Table of crystals that contain yttrium with their densities of states near the Fermi level

Calculations with PBE, run in Quantum ESPRESSO, provide the densities of states near the Fermi level of the 9 crystals that contain yttrium in the table below. A relaxation with PBEsol precedes these calculations and supplies the structures. We take the mean atomic mass from the chemical formula. No calculation is needed for it. Calculations of this kind do not show whether all of these crystals can be made, and some of them exist only on paper.

| crystal | structure | DOS within 0.2 eV of the Fermi level (states/eV per atom) | mean atomic mass (u) |
|---|---|---|---|
| YSc2N3 | P-3m1 | 0.0 | 37 |
| YTiO3 | cubic perovskite | 0.4 | 37 |
| LaYTi2O6 | P4/mmm | 0.4 | 42 |
| Y2Mn2S3O3 | P-4m2 | 0.4 | 43 |
| Y2Co2S3O3 | P-4m2 | 0.6 | 44 |
| YSi | Cmcm | 0.5 | 58 |
| YMoSi | P4/nmm | 0.8 | 71 |
| YRu3Si2 | P6/mmm | 0.9 | 75 |
| YNbMo4 | F-43m | 0.5 | 94 |

The lowest density of states near the Fermi level belongs to YSc2N3 (0.0 states/eV per atom), the highest density of states near the Fermi level to YRu3Si2 (0.9 states/eV per atom). Crystals with a higher mean atomic mass mostly have a higher density of states near the Fermi level as well.

Compare YNbMo4 with YMoSi: the mean atomic mass is 94 u for YNbMo4 and 71 u for YMoSi, while the density of states near the Fermi level is 0.5 states/eV per atom and 0.8 states/eV per atom. So the crystal with the higher mean atomic mass here has the lower density of states near the Fermi level. Splitting the table, we find a mean density of states near the Fermi level of 0.7 states/eV per atom for the 3 crystals that contain silicon and of 0.4 states/eV per atom for all others.